# Table of minimum direct gap, ionisation energy and electron affinity for single layers

The table lists the minimum direct gap, ionisation energy and electron affinity of 11 single layers, calculated with HSE03 in VASP 6.6.1. Before the calculations, each structure was relaxed using PBE+D3(BJ).

| crystal | minimum direct gap (eV) | ionisation energy (eV) | electron affinity (eV) |
|---|---|---|---|
| GeSnSe2S2 | 0.9 | 6.2 | 5.5 |
| GeSn3Se8 | 1.0 | 6.3 | 5.4 |
| Bi3SbTe6 | 1.4 | 5.5 | 4.3 |
| SnSe2 | 1.6 | 6.4 | 5.1 |
| MoSe2 | 1.9 | 5.6 | 3.7 |
| WS2 | 2.3 | 6.0 | 3.7 |
| InSe | 2.4 | 6.4 | 4.1 |
| InS | 2.7 | 6.8 | 4.2 |
| HfIN | 2.8 | 5.4 | 3.8 |
| CuI | 3.1 | 5.4 | 2.3 |
| PbI2 | 3.5 | 6.8 | 3.6 |

There is a tendency for the minimum direct gap to be smaller when the electron affinity is larger. InS and MoSe2 run counter to this tendency. The electron affinity of InS (4.2 eV) exceeds that of MoSe2 (3.7 eV), whereas the minimum direct gap of InS (2.7 eV) is larger than that of MoSe2 (1.9 eV). The minimum direct gap is largest for PbI2, at 3.5 eV, and smallest for GeSnSe2S2, at 0.9 eV. The 3 crystals that contain iodine have a mean minimum direct gap of 3.1 eV, the others a mean of 1.8 eV.